## Crystals of two elements: calculated minimum direct gap and mean nearest-neighbour distance

This table covers 7 crystals of two elements. The columns give minimum direct gap and mean nearest-neighbour distance, calculated with PW91 using GPAW.

| crystal | structure | minimum direct gap (eV) | mean nearest-neighbour distance (Å) |
|---|---|---|---|
| CdTe | zinc blende | 0.582 | 2.852 |
| SiGe | Pmma | 0.618 | 2.408 |
| OsAs2 | Pnnm | 0.895 | 2.468 |
| GaN | wurtzite | 1.621 | 1.987 |
| WN2 | P6_3/mmc | 1.707 | 1.637 |
| CaF2 | Pmc2_1 | 6.725 | 2.280 |
| AlF3 | ReO3 type | 8.294 | 1.820 |

The largest mean nearest-neighbour distance belongs to CdTe. The smallest belongs to WN2. Where the mean nearest-neighbour distance is larger, the minimum direct gap is usually smaller. One exception involves OsAs2 and SiGe. Of the two, OsAs2 has the larger mean nearest-neighbour distance, 2.468 Å to 2.408 Å. Its minimum direct gap, at 0.895 eV, is larger than the 0.618 eV of SiGe.